# Calculated band gap, effective hole mass and mean nearest-neighbour distance of crystals that contain magnesium

This table covers 6 crystals that contain magnesium. The band gap, effective hole mass and mean nearest-neighbour distance shown for each were computed with PBEsol+D3(BJ), and the runs were done in VASP.

| crystal | structure | band gap (eV) | hole mass (mₑ) | mean nearest-neighbour distance (Å) |
|---|---|---|---|---|
| MgGeAsP | I2_12_12_1 | 1.1 | 0.218 | 2.398 |
| Mg2ZnCdSeS3 | Cm | 2.1 | 0.485 | 2.384 |
| MgCdHgTe3 | P3m1 | 0.4 | 0.108 | 2.766 |
| Mg3ZnSi2O8 | R-3m | 3.8 | 1.364 | 1.776 |
| Mg5TeSe4 | I-4m2 | 1.9 | 0.688 | 2.569 |
| Mg2AsN3 | Cmc2_1 | 2.7 | 1.266 | 1.873 |

On the whole, a larger effective hole mass goes with a larger band gap, but not in every case. The trend does not hold for Mg5TeSe4 and Mg2ZnCdSeS3. With 0.688 mₑ against 0.485 mₑ, Mg5TeSe4 has the larger effective hole mass, and still its band gap, at 1.9 eV, is smaller than that of Mg2ZnCdSeS3, at 2.1 eV. The effective hole mass is largest for Mg3ZnSi2O8, with 1.364 mₑ, and smallest for MgCdHgTe3, with 0.108 mₑ.